Calculated distance to the site's neighbours and change in volume per atom for point defects in crystals that contain tantalum

The table lists distance to the site's neighbours and change in volume per atom for 20 point defects in crystals that contain tantalum, calculated with MACE-MPA-0 in MACE 0.3.16.

| crystal | crystal structure | defect | mean distance to neighbours (Å) | change in volume (%) |
|---|---|---|---|---|
| TaVO5 | P4/nmm | Ti-doped, cell of 28 atoms | 1.82 | 0.66 |
| ScTaC2 | R-3m | B-doped, cell of 28 atoms | 2.32 | 0.94 |
| Ba2TiTaO6 | P4/mmm | 16.7% N | 2.06 | 1.65 |
| TaSiC2 | P3m1 | As-doped, cell of 36 atoms | 2.41 | 2.23 |
| Ta3WMo2 | Amm2 | 12.5% Ag | 3.00 | 0.39 |
| TaWN2 | Pmm2 | 16.7% C | 2.19 | 0.78 |
| Na2TaNbO6 | R3 | Zn-doped, cell of 30 atoms | 2.23 | −1.67 |
| ZrTa2C3 | C2/m | 25% W | 2.25 | −1.13 |
| TaAlCo2 | Heusler | Ni-doped, cell of 32 atoms | 2.56 | 0.28 |
| Hf4TaC5 | I4/m | 20% Cl | 2.52 | 8.21 |
| Ta4CN | P-3m1 | B-doped, cell of 24 atoms | 2.23 | 0.78 |
| TaCuS2 | P6_3mc | Hf-doped, cell of 32 atoms | 2.54 | 0.78 |
| TaWMo2P4 | Amm2 | 8.33% S | 2.47 | 0.03 |
| GdTaO4 | C2/c | P-doped, cell of 24 atoms | 2.35 | 4.09 |
| TaNb3N4 | Cm | P-doped, cell of 24 atoms | 2.37 | 3.54 |
| HfTa2C3 | P2/m | 8.33% Si | 2.43 | 3.60 |
| Na2Ta4O11 | R-3c | Ag-doped, cell of 34 atoms | 2.66 | 0.32 |
| Ti3TaSi4 | Pmmm | W-doped, cell of 32 atoms | 2.76 | −0.31 |
| ScTaSi2O8 | I-4m2 | Ga-doped, cell of 36 atoms | 1.81 | 1.95 |
| Li7TaO6 | R3 | Se-doped, cell of 56 atoms | 2.40 | 4.44 |

No clear relation between distance to the site's neighbours and change in volume per atom is seen in this table. A close match in distance to the site's neighbours between Ni-doped TaAlCo2 and Hf4TaC5 with 20% Cl (2.56 Å, 2.52 Å) is accompanied by a clear difference in change in volume per atom (0.28 %, 8.21 %).